Distance to the site's neighbours and change in volume per atom for a set of point defects in crystals that contain magnesium

The distance to the site's neighbours and change in volume per atom of 15 point defects in crystals that contain magnesium are given in the table below. None of these values is measured: each was calculated with SevenNet-l3i5+D3(BJ) in SevenNet 0.13.0.

| crystal | crystal structure | defect | mean distance to neighbours (Å) | change in volume (%) |
|---|---|---|---|---|
| Mg4ZnO5 | C2/m | As-doped, cell of 30 atoms | 2.350 | 8.0 |
| Mg2C3 | Pnnm | 8.33% O | 1.936 | 0.4 |
| MgZnCl4 | C2/m | 25% Ga | 2.451 | 1.6 |
| MgCdSe2 | P6_3mc | 6.25% Br | 2.808 | 1.0 |
| MgO | rock salt | Cu-doped, cell of 32 atoms | 2.122 | 0.5 |
| Mg6CdO7 | R-3m | 4.76% Cl | 2.352 | 3.8 |
| Mg3ZnTe4 | P-43m | I-doped, cell of 32 atoms | 2.983 | 0.4 |
| MgGeO3 | C2/m | 25% In | 2.041 | 4.8 |
| Ba2MgP2 | Ibam | S-doped, cell of 30 atoms | 2.616 | −0.2 |
| Mg3SeS2 | P3m1 | In-doped, cell of 24 atoms | 2.559 | 1.8 |
| MgZn3O4 | R-3m | N-doped, cell of 32 atoms | 2.089 | −0.5 |
| MgZnO2 | R-3m | F-doped, cell of 32 atoms | 2.250 | 2.2 |
| KMgP | Cmme | Ba-doped, −4.5% biaxial strain in the (110) plane, cell of 24 atoms | 3.503 | 0.6 |
| MgVO3 | Cmcm | N-doped, cell of 40 atoms | 1.615 | 0.2 |
| MgTe | zinc blende | 6.25% Sb | 2.993 | 1.2 |

The distance to the site's neighbours and the change in volume per atom do not appear to be related in any obvious way here. The change in volume per atom ranges from −0.5 % for N-doped MgZn3O4 up to 8.0 % for As-doped Mg4ZnO5.